## Calculated electron affinity, minimum direct gap and ionisation energy across films that contain aluminium

We computed electron affinity, minimum direct gap and ionisation energy with PBE0@PBE in GPAW for 8 films that contain aluminium, and the table gives the results. The structures used here had already been relaxed with PBEsol.

\begin{tabular}{lrrrrr}
\hline
crystal & crystal structure & film & electron affinity (eV) & minimum direct gap (eV) & ionisation energy (eV) \\
\hline
GaAlN2(110) & P4/mmm & 18.6 Å & 2.80 & 3.32 & 5.5 \\
Al2In2As3P(010) & Cm & 4.1 Å & 3.08 & 3.27 & 6.2 \\
AlBN2(11-20) & – & 7 Å, Al at the surface & 1.81 & 4.40 & 6.2 \\
Al2InAsP2(100) & Imm2 & 8.0 Å & 3.54 & 2.97 & 6.2 \\
AlGa2AsP2(010) & Imm2 & 3.9 Å & 2.92 & 3.39 & 6.3 \\
AlAs(11-20) & wurtzite & 4.0 Å & 3.10 & 3.52 & 6.5 \\
Al2O3(11-20) & R-3 & 9.6 Å & 2.82 & 6.23 & 9.1 \\
CaLiAlF6(11-20) & P312 & 5.0 Å & 1.43 & 9.13 & 10.6 \\
\hline
\end{tabular}

At one end of the electron affinity range we find Al2InAsP2(100) with 3.54 eV, and at the other end CaLiAlF6(11-20) with 1.43 eV. As a rule, crystals with a larger electron affinity here have a smaller minimum direct gap, though not every pair follows it. Look at AlAs(11-20) and GaAlN2(110) to see that the rule is not strict: AlAs(11-20) has a larger electron affinity (3.10 eV against 2.80 eV), but a larger minimum direct gap (3.52 eV against 3.32 eV). The electron affinity hardly separates GaAlN2(110) (2.80 eV) from Al2O3(11-20) (2.82 eV), while the minimum direct gap does: 3.32 eV for GaAlN2(110), 6.23 eV for Al2O3(11-20).